This table collects calculated values for 11 point defects in crystals that contain sulfur. The properties shown are substitution energy and maximum gap near the Fermi level, and every value comes from r2SCAN+D3(BJ) calculations in GPAW 26.7.0.

\begin{tabular}{lrrrr}
\hline
crystal & crystal structure & defect & substitution energy (eV) & max. gap near the Fermi level (eV) \\
\hline
GeS2 & P4\_2/nmc & V-doped, cell of 24 atoms & -1.2 & 0.82 \\
WS2 & P6\_3/mmc & Nb-doped, cell of 24 atoms & -0.8 & 0.66 \\
PtSnSe2S2 & P2/m & Al-doped, cell of 24 atoms & -0.8 & 0.87 \\
WSeS & P-6m2 & Mo-doped, cell of 24 atoms & -0.2 & 0.74 \\
SbSI & Pnma & Ge-doped, cell of 24 atoms & 0.9 & 1.08 \\
SnS2 & CdI2 type & Te-doped, cell of 27 atoms & 1.0 & 1.37 \\
BiSI & Pnma & Te-doped, cell of 24 atoms & 1.9 & 1.08 \\
In2SeS & Pm & As-doped, cell of 32 atoms & 1.9 & 0.68 \\
Ga2SeS & R3m & As-doped, cell of 32 atoms & 1.9 & 1.29 \\
WMo3S8 & Pmm2 & As-doped, cell of 24 atoms & 2.1 & 0.58 \\
W2Se3S & P3m1 & Sb-doped, cell of 24 atoms & 4.8 & 0.35 \\
\hline
\end{tabular}

Sorting the crystals by maximum gap near the Fermi level does not bring any order into the substitution energy. In this table, the two properties are not clearly related. The maximum gap near the Fermi level spans a range from 0.35 eV for Sb-doped W2Se3S up to 1.37 eV for Te-doped SnS2. These are the smallest and largest values in the table. The defects here are neutral, and their energies are given for atoms exchanged with the pure elements.